The following table gives the density, mean nearest-neighbour distance and formation energy of 16 crystals of two elements. The values are results of PBE calculations carried out in the unnamed plane-wave code. The mean atomic mass is fixed by the composition and is not an outcome of the calculations.

```
crystal,structure,density (g/cm³),mean nearest-neighbour distance (Å),formation energy (eV/atom),mean atomic mass (u)
PbBi,R-3m,10.750,3.5551,0.05,208
Zr2Cd,I4/mmm,7.281,3.0918,-0.12,98
GeTe,R3m,5.903,2.8511,-0.09,100
AuSb4,Ccce,8.236,2.8448,0.10,137
GeSn2,I-4m2,5.321,2.7370,0.04,103
AgW2,Cmmm,16.048,2.7101,0.56,159
Cu3Sn,Pmmn,8.788,2.6390,0.01,77
Ta3Se4,C2/m,10.218,2.6106,-0.64,123
Ga3W2,P4/m,12.289,2.5839,0.27,115
FeRu,CsCl type,10.076,2.5610,0.17,78
SnS2,Pbcn,4.367,2.5546,-0.21,61
SnO2,Pbcn,6.764,2.0644,-1.59,50
FeB,Cmcm,6.916,1.9710,-0.38,33
Al3O4,Imma,3.491,1.9252,-2.53,21
SiC,R3m,3.171,1.8948,-0.27,20
Ge5C7,P3m1,5.307,1.8167,0.76,37
```

- The mean nearest-neighbour distance and the mean atomic mass broadly go together: crystals whose mean nearest-neighbour distance is larger mostly have a higher mean atomic mass.
- The tendency fails for Zr2Cd relative to AgW2: the mean nearest-neighbour distance is larger for Zr2Cd (3.0918 Å, as against 2.7101 Å), whereas the mean atomic mass is lower (98 u, as against 159 u).
- No crystal in the table exceeds PbBi in mean nearest-neighbour distance (3.5551 Å), and none falls below Ge5C7 (1.8167 Å).